# Computed values for gold-doped crystals: substitution energy and change in volume per atom

For 13 gold-doped crystals, the substitution energy and change in volume per atom were calculated with r2SCAN using GPAW 26.7.0, and the results are collected in the following table.

\begin{tabular}{lrrrr}
\hline
crystal & crystal structure & defect & substitution energy (eV) & change in volume (\%) \\
\hline
AlPtMo6 & Pm-3 & Au-doped, cell of 32 atoms & 1.3 & 0.387 \\
Al3Cu2 & P-3m1 & Au-doped, cell of 30 atoms & -0.2 & 1.800 \\
CdZnS2 & P-4m2 & Au-doped, cell of 32 atoms & 2.6 & -0.800 \\
SrZn2P2 & P-3m1 & Au-doped, cell of 30 atoms & 1.1 & 0.647 \\
CaMg3H8 & Immm & Au-doped, cell of 24 atoms & 3.0 & 2.282 \\
CdGeP2 & I-42d & Au-doped, cell of 32 atoms & 1.0 & -0.950 \\
Pd2Si & antifluorite & Au-doped, cell of 24 atoms & 1.2 & 1.081 \\
HfZn2 & cubic Laves & Au-doped, cell of 24 atoms & -0.3 & 1.026 \\
Y2NiPdBi2 & R3m & Au-doped, cell of 24 atoms & 0.0 & 2.445 \\
MgZnGeO4 & Imma & Au-doped, cell of 28 atoms & 5.4 & 3.611 \\
Li2AgSn & F-43m & Au-doped, cell of 32 atoms & -0.7 & -0.357 \\
Ga5Pd & I4/mcm & Au-doped, cell of 24 atoms & 1.3 & 1.671 \\
Al5Cu & P-3m1 & Au-doped, cell of 24 atoms & -0.4 & 1.690 \\
\hline
\end{tabular}

The change in volume per atom ranges from -0.950 % for Au-doped CdGeP2 to 3.611 % for Au-doped MgZnGeO4. Knowing the substitution energy of a crystal in this table does not allow a reliable guess at its change in volume per atom.

These are neutral defects, and their energies assume that atoms are exchanged with the pure elements.